**Minimum direct gaps for a set of crystals that contain indium**

This table collects calculated minimum direct gaps for 11 crystals that contain indium. The calculations were carried out in PySCF 2.15.1 with HSE06. All structures had first been relaxed with PBEsol, and these relaxed structures were then used for the calculations. The column for mean atomic mass follows from the formula alone and did not need any calculation.

```
crystal,structure,minimum direct gap (eV),mean atomic mass (u)
In4As3P,P-4m2,0.43,89
In4AsP3,Amm2,0.96,78
In4As3P,Amm2,0.43,89
AlIn3SbAs3,R3m,0.58,90
Al2InAs3,I-4m2,1.83,66
Al2InSb3,I-4m2,1.49,89
Al2InP3,I-4m2,2.54,44
AlIn3N4,P-43m,1.51,53
AlInP2,Pmn2_1,2.27,51
CuInS2,I-42d,0.71,61
AlInP2,R3m,2.40,51
```

Broadly speaking, the minimum direct gap falls as the mean atomic mass rises, though there are some exceptions. Al2InSb3 and CuInS2 are a case where the tendency fails, since Al2InSb3 has the higher mean atomic mass (89 u compared with 61 u) but a minimum direct gap that is larger (1.49 eV compared with 0.71 eV).